The maximum gap near the Fermi level and substitution energy of point defects in crystals that contain cadmium

This table gives calculated maximum gap near the Fermi level and substitution energy for 7 point defects in crystals that contain cadmium. The method is PBEsol, and the program is VASP.

\begin{tabular}{lrrrr}
\hline
crystal & crystal structure & defect & max. gap near the Fermi level (eV) & substitution energy (eV) \\
\hline
Al2CdS4 & I-4 & Si-doped, cell of 35 atoms & 2.558 & 2.8 \\
ZnCdSn2O6 & R3 & Ga-doped, cell of 40 atoms & 1.302 & 1.5 \\
CdTe & zinc blende & Ga-doped, cell of 32 atoms & 0.464 & 1.0 \\
MnCdTe2 & Cm & P-doped, cell of 32 atoms & 0.624 & 0.9 \\
CdS & Imm2 & In-doped, −1\% biaxial strain in the (110) plane, cell of 32 atoms & 0.897 & 0.7 \\
In2CdO4 & spinel & F-doped, cell of 28 atoms & 0.711 & -0.5 \\
CaCdC2O6 & R-3 & Si-doped, cell of 40 atoms & 3.223 & -2.0 \\
\hline
\end{tabular}

The maximum gap near the Fermi level does not follow the substitution energy in any clear way within this set. Of all entries, Si-doped Al2CdS4 shows the highest substitution energy and Si-doped CaCdC2O6 the lowest substitution energy. For the substitution energy, the mean is -0.3 eV over the 3 crystals that contain oxygen and 1.3 eV over all others. The energies below are for neutral defects, measured against the pure elements as the source and sink of atoms.